The 13 crystals of space group F222 that contain silicon below are listed with their lattice parameter a and lattice parameter b, computed by PBEsol in GPAW 26.7.0.

| crystal | a (Å) | b (Å) |
|---|---|---|
| ZrSiGe | 5.1356 | 8.724 |
| HfSiGe | 5.0938 | 8.668 |
| ZrWSi4 | 4.8121 | 8.461 |
| ZrNbSi4 | 4.9309 | 8.441 |
| ZrTiSi4 | 4.9217 | 8.414 |
| ScNbSi4 | 4.9111 | 8.402 |
| HfTiSi4 | 4.9016 | 8.393 |
| TiSiGe | 4.8796 | 8.365 |
| NbWSi4 | 4.6690 | 8.294 |
| TiNbSi4 | 4.7826 | 8.251 |
| TiTaSi4 | 4.7782 | 8.248 |
| TiWSi4 | 4.6541 | 8.202 |
| TiVSi4 | 4.6603 | 8.055 |

The lattice parameter a ranges from 4.6541 Å for TiWSi4 to 5.1356 Å for ZrSiGe. A larger lattice parameter a mostly goes with a larger lattice parameter b in these crystals. Counter to this, ScNbSi4 combines a larger lattice parameter a than ZrWSi4 (4.9111 Å against 4.8121 Å) with a smaller lattice parameter b (8.402 Å against 8.461 Å). Within the table, the 3 crystals that contain germanium show a mean lattice parameter a of 5.0363 Å, compared with 4.8022 Å for those that do not. Values of lattice parameter a along a group: TiSiGe 4.8796 Å, ZrSiGe 5.1356 Å, HfSiGe 5.0938 Å. The steps down the group do not all change the lattice parameter a in the same direction.